## Maximum gap near the Fermi level and maximum atomic spin moment computed for point defects in crystals that contain aluminium

For 12 point defects in crystals that contain aluminium, the maximum gap near the Fermi level and maximum atomic spin moment were calculated at the PBE level using CP2K. The results are collected in the following table. These calculations start from structures relaxed with PBEsol.

```
crystal    crystal structure                                            defect  max. gap near the Fermi level (eV)  max. spin moment of an atom (μB)
AlGa4InP6                 Cm  Ga-on-P antisite (site 2 of 6), cell of 24 atoms                                 0.4                             0.000
YAlO3                   R-3c                                          12.5% Cd                                 4.5                             0.109
AlGaIn2O6              P-6m2                        Cd-doped, cell of 30 atoms                                 1.7                             0.113
MgZnAl4O8              F-43m               Zn-on-Al antisite, cell of 28 atoms                                 3.6                             0.154
AlGaO3                   R32                  F interstitial, cell of 41 atoms                                 3.6                             0.243
Sc2AlN3               Cmc2_1                        Pb-doped, cell of 36 atoms                                 0.8                             0.323
Al2GaInN4              P-42m                        Si-doped, cell of 32 atoms                                 0.8                             0.425
MgAlInO4                 R3m                        Au-doped, cell of 28 atoms                                 0.4                             0.465
Al2O3                   R-3c                        Pb-doped, cell of 40 atoms                                 2.9                             0.504
AlInO3              P6_3/mmc                 In interstitial, cell of 31 atoms                                 0.8                             0.534
Al2SeS                     –                 As-doped, sheet, cell of 36 atoms                                 1.1                             0.591
Al3GaO6                   R3                        Ti-doped, cell of 40 atoms                                 4.1                             1.029
```

The 5 crystals that contain indium have a mean maximum gap near the Fermi level of 0.8 eV. The others have a mean of 2.9 eV. Plotting the maximum gap near the Fermi level against the maximum atomic spin moment for these entries gives no recognizable trend.